The table below lists the band gap and effective hole mass of 8 sheets that contain selenium, calculated with r2SCAN in VASP. Structural relaxation preceded these calculations and was performed with LDA.

```
crystal      band gap (eV)  hole mass (mₑ)
Al4TeSe2S            1.919            0.25
In4TeSe2S            2.024            0.27
Ga4TeSe2S            2.047            0.23
MnSnP2Se4S2          1.247            0.49
MnSnP2Se6            1.148            0.50
Cd2SeS               0.840            0.26
Ge2SeS               1.206            0.12
MnSnP2SeS5           1.390            0.65
```

Among these crystals, MnSnP2SeS5 has the largest effective hole mass, at 0.65 mₑ, and Ge2SeS the smallest, at 0.12 mₑ. The values in the table reveal no clear connection between band gap and effective hole mass.